The table below lists the lattice parameter a, density and band gap of 8 crystals of space group P4mm, as calculated with rVV10 in VASP. The mean atomic mass follows from the formula of each crystal and is not among the calculated results.

```json
[
  {"crystal": "CdSnS2", "a (Å)": 5.09, "density (g/cm³)": 4.8, "mean atomic mass (u)": 74, "band gap (eV)": 0.00},
  {"crystal": "ZrSnPb2O6", "a (Å)": 5.87, "density (g/cm³)": 8.2, "mean atomic mass (u)": 72, "band gap (eV)": 2.31},
  {"crystal": "Ca2Hg2SbAs", "a (Å)": 5.69, "density (g/cm³)": 5.9, "mean atomic mass (u)": 113, "band gap (eV)": 0.00},
  {"crystal": "Ca2In2SbAs", "a (Å)": 5.10, "density (g/cm³)": 4.6, "mean atomic mass (u)": 84, "band gap (eV)": 0.00},
  {"crystal": "In2CdSnO4", "a (Å)": 4.00, "density (g/cm³)": 6.0, "mean atomic mass (u)": 66, "band gap (eV)": 0.18},
  {"crystal": "Pb2SeS", "a (Å)": 4.34, "density (g/cm³)": 7.5, "mean atomic mass (u)": 131, "band gap (eV)": 0.36},
  {"crystal": "ZrHfPb2O6", "a (Å)": 5.89, "density (g/cm³)": 8.8, "mean atomic mass (u)": 78, "band gap (eV)": 2.15},
  {"crystal": "MgCd3Cu2O6", "a (Å)": 4.07, "density (g/cm³)": 5.7, "mean atomic mass (u)": 49, "band gap (eV)": 0.00}
]
```

By and large, band gap and density rise together in this table, with a larger band gap usually meaning a higher density. Not every pair fits, however. For ZrSnPb2O6 and ZrHfPb2O6 the band gap is 2.31 eV and 2.15 eV, and the density is 8.2 g/cm³ and 8.8 g/cm³, so the larger band gap here goes with the lower density. The 3 crystals that contain lead have a mean band gap of 1.61 eV, the others one of 0.04 eV.